For each of 15 crystals of space group P6_3mc that contain carbon, mean nearest-neighbour distance and lattice parameter c are given. These were obtained with PBEsol, run in SIESTA.

```
crystal,mean nearest-neighbour distance (Å),c (Å)
AlGaCO,1.937,10.061
TaC,2.066,10.994
SnC,2.195,11.727
VSbC2,2.023,11.592
NbInC2,2.059,11.034
AlInCO,1.988,10.537
WC,2.000,11.919
MoSiC2,1.934,11.158
TiC,2.027,8.578
AlTlCO,2.013,10.876
ZrSiC2,1.982,11.258
VSiC2,1.911,10.518
CuCSN,1.485,10.970
HfSiC2,1.974,11.140
HfC,2.179,9.252
```

At 11.919 Å, the lattice parameter c of WC is the largest in the table. The smallest is that of TiC, at 8.578 Å. No clear relation between the mean nearest-neighbour distance and the lattice parameter c is seen in this table. Going down a group in the series AlGaCO 10.061 Å, AlInCO 10.537 Å, AlTlCO 10.876 Å, the lattice parameter c goes up at every step. TiC and AlTlCO have nearly the same mean nearest-neighbour distance (2.027 Å and 2.013 Å), but their lattice parameter c differs clearly: 8.578 Å against 10.876 Å.